This section reports the minimum direct gap and mean nearest-neighbour distance of 9 sheets that contain antimony. The values were computed at the PBE+D3(BJ) level using GPAW.

| crystal | form | minimum direct gap (eV) | mean nearest-neighbour distance (Å) |
|---|---|---|---|
| Sb2I3Cl3 | single layer | 2.5 | 2.818 |
| NbSbC2 | turned 180°, Sb over Sb | 1.2 | 2.090 |
| InSbTeSe2 | single layer | 1.1 | 2.844 |
| ScSb3Te4Se2 | single layer | 1.0 | 2.831 |
| Sb4AsTe4Br | single layer | 0.9 | 2.900 |
| BiSbTe2S | turned 180°, Te over Te | 0.8 | 2.957 |
| SbAsTe2S | 3 layers | 0.6 | 2.825 |
| SnSb2Te2Se2 | single layer | 0.5 | 2.923 |
| Sb2Te2Se | turned 180°, Se over Te | 0.4 | 2.942 |

The mean nearest-neighbour distance ranges from 2.090 Å for NbSbC2 to 2.957 Å for BiSbTe2S. The mean nearest-neighbour distance and the minimum direct gap tend to move in opposite directions. The tendency does not hold for InSbTeSe2 and SbAsTe2S: InSbTeSe2 has the larger mean nearest-neighbour distance, 2.844 Å against 2.825 Å, but a larger minimum direct gap, 1.1 eV against 0.6 eV. Sb2I3Cl3 and InSbTeSe2 have nearly the same mean nearest-neighbour distance, at 2.818 Å and 2.844 Å. Their minimum direct gaps, however, differ clearly: 2.5 eV and 1.1 eV.